For 8 crystals of space group R-3m that contain mercury, the mean nearest-neighbour distance and lattice parameter c given below were calculated at the vdW-DF-cx level using SIESTA.

| crystal | mean nearest-neighbour distance (Å) | c (Å) |
|---|---|---|
| Na4HgP2 | 2.71 | 25.622 |
| MgHgSe2 | 2.80 | 19.461 |
| Hg2TeS | 2.81 | 19.802 |
| CaLi4HgSn2 | 2.82 | 24.226 |
| K4HgP2 | 2.90 | 27.045 |
| HgZnTe2 | 2.91 | 20.530 |
| HgPbTe2 | 3.09 | 21.600 |
| Sr2InCdHg4 | 3.16 | 25.521 |

Among the crystals listed, K4HgP2 has the largest lattice parameter c (27.045 Å) and MgHgSe2 the smallest (19.461 Å). Comparing mean nearest-neighbour distance with lattice parameter c across the table reveals no clear trend.

A mean lattice parameter c of 20.644 Å is found for the 3 entries that contain tellurium, as against 24.375 Å for the others. With mean nearest-neighbour distance values of 2.81 Å and 2.82 Å, Hg2TeS and CaLi4HgSn2 are close in this respect. Their lattice parameter c, however, is 19.802 Å and 24.226 Å respectively.